Using PBEsol calculations run in the unnamed plane-wave code, the effective electron mass, bulk modulus, electronic permittivity and longitudinal speed of sound were determined for 11 crystals that contain nitrogen. The results are shown below.

```
crystal     structure  electron mass (mₑ)  bulk modulus (GPa)  electronic relative permittivity  longitudinal speed of sound (km/s)
MgGePN           P3m1                 0.3               81.62                              8.05                                6.19
ScInN2         Pmn2_1                 0.3              141.44                              6.98                                6.20
ScAl5N6          P3m1                 1.0              187.36                              5.09                                9.58
BN           wurtzite                 0.4              385.55                              4.64                               16.06
ZnH4SeN2         P2_1                 0.5               23.37                              4.46                                3.53
ZnCdC2N4        P-3m1                 0.7              108.36                              4.82                                5.56
AlGaInB5N8         Pm                 0.8              234.81                              5.59                                8.99
ZnCdC2N4         R-3m                 0.7              108.41                              4.82                                5.55
Th2BrN2Cl        P4mm                 0.6               76.17                              6.36                                3.95
Si5GeN8           I-4                 0.7              250.13                              4.90                               10.53
ScGa5N6            R3                 0.2              177.08                              6.14                                7.18
```

Among all entries, the highest bulk modulus is found for BN and the lowest bulk modulus for ZnH4SeN2, with values of 385.55 GPa and 23.37 GPa respectively. Sorting the crystals by longitudinal speed of sound reveals a general tendency for the bulk modulus to be higher where the longitudinal speed of sound is higher. The trend does not hold for every pair. For MgGePN the longitudinal speed of sound is 6.19 km/s, higher than the 5.55 km/s of ZnCdC2N4 (R-3m), but the bulk modulus of MgGePN is 81.62 GPa, which is lower than the 108.41 GPa found for ZnCdC2N4 (R-3m). For the 3 crystals that contain zinc, the bulk modulus averages 80.05 GPa. The remaining entries average 191.77 GPa.